Calculated mean nearest-neighbour distance and work function: films that contain palladium

The mean nearest-neighbour distance and work function in the following table are calculated values. They were obtained with PBEsol in VASP 6.6.1 for 14 films that contain palladium.

```
crystal	crystal structure	film	mean nearest-neighbour distance (Å)	work function (eV)
Pd3Te4Se2(10-10)	–	10 Å, Se at the surface	2.5966	5.28
Ni3Pd2(100)	C2/m	11.0 Å	2.4883	5.01
AuPd(11-20)	R-3m	7.1 Å	2.7262	5.00
Ti3Au4Pd2(001)	–	13 Å, Pd at the surface	2.7098	4.95
Ni4Pd(100)	C2/m	10.8 Å	2.4083	4.94
Ag2Au5Pd3(11-20)	–	7 Å, Ag at the surface	2.7828	4.90
Pd2Si(10-10)	P-62m	22.4 Å	2.4336	4.83
Ni2Pd3PtSi3(010)	Amm2	15.9 Å	2.3421	4.78
NiPdSiGe(100)	Pmn2_1	10.0 Å	2.3340	4.67
PdSi(001)	Pnma	12.2 Å	2.4196	4.62
AgPd2Sn2(11-20)	P3m1	6.7 Å	2.6811	4.51
In3NiPd(11-20)	P3m1	4.4 Å	2.6705	4.41
CaPd2SiAs(100)	–	9 Å, Si at the surface	2.5457	4.13
La2Au3Pd(110)	–	8 Å, Pd at the surface	2.7525	3.48
```

In this table, the work function and the mean nearest-neighbour distance show no clear relation. The mean nearest-neighbour distance ranges from 2.3340 Å for NiPdSiGe(100) to 2.7828 Å for Ag2Au5Pd3(11-20).